# The distance to the site's neighbours and change in volume per atom of point defects in crystals that contain sulfur

Using UPET 0.3.1 with PET-MAD-S 1.6+D3(BJ), the distance to the site's neighbours and change in volume per atom were calculated for each of 11 point defects in crystals that contain sulfur, and the table records the results.

```
crystal     crystal structure                                                              defect  mean distance to neighbours (Å)  change in volume (%)
Hf2PtSnS8                P2/m                                                            12.5% As                             2.72                 −1.97
HfSnSeS3                 P3m1                                          Cl-doped, cell of 24 atoms                             2.66                 −1.02
SnS2                   P6_3mc                                                            12.5% Se                             2.56                 −0.73
Zn2SeS                    R3m                                           P-doped, cell of 28 atoms                             2.28                 −0.64
Zn5HgSe3S3               P3m1                                          Cu-doped, cell of 36 atoms                             2.38                 −0.51
HfS2                CdI2 type                     5.56% N, +3% biaxial strain in the (0001) plane                             2.06                 −0.51
W2SeS3                   P3m1                                           P-doped, cell of 24 atoms                             2.43                 −0.03
WMoSe2S2                   Pm                                          Cl-doped, cell of 24 atoms                             2.49                  0.08
WS2                  P6_3/mmc  Cl-doped, +2% biaxial strain in the (0001) plane, cell of 24 atoms                             2.50                  0.34
MoS2                 P6_3/mmc                                          Br-doped, cell of 24 atoms                             2.59                  0.67
W3SeS5                     Cm                                          Nb-doped, cell of 27 atoms                             2.47                  0.78
```

The distance to the site's neighbours did not follow the change in volume per atom in any clear way here.